Table of computed band gap and mean nearest-neighbour distance for crystals of space group P3m1 that contain nitrogen

The table below lists the band gap and mean nearest-neighbour distance of 10 crystals of space group P3m1 that contain nitrogen. All values were calculated with RPBE in GPAW.

```json
[
  {"crystal": "MgSiN2", "band gap (eV)": 1.344, "mean nearest-neighbour distance (Å)": 1.81},
  {"crystal": "MgGeN2", "band gap (eV)": 0.000, "mean nearest-neighbour distance (Å)": 1.91},
  {"crystal": "GaAlN2", "band gap (eV)": 2.498, "mean nearest-neighbour distance (Å)": 1.94},
  {"crystal": "ScAlN2", "band gap (eV)": 3.073, "mean nearest-neighbour distance (Å)": 1.97},
  {"crystal": "InAlN2", "band gap (eV)": 0.849, "mean nearest-neighbour distance (Å)": 1.98},
  {"crystal": "Al2PN", "band gap (eV)": 0.000, "mean nearest-neighbour distance (Å)": 2.05},
  {"crystal": "Sc2GaN3", "band gap (eV)": 2.239, "mean nearest-neighbour distance (Å)": 2.07},
  {"crystal": "ScInN2", "band gap (eV)": 1.359, "mean nearest-neighbour distance (Å)": 2.14},
  {"crystal": "Y2GaN3", "band gap (eV)": 0.858, "mean nearest-neighbour distance (Å)": 2.15},
  {"crystal": "YInN2", "band gap (eV)": 0.636, "mean nearest-neighbour distance (Å)": 2.22}
]
```

Among the crystals in the table, YInN2 has the largest mean nearest-neighbour distance, at 2.22 Å, and MgSiN2 has the smallest mean nearest-neighbour distance, at 1.81 Å. Within this table, the band gap and the mean nearest-neighbour distance show no clear relation to each other.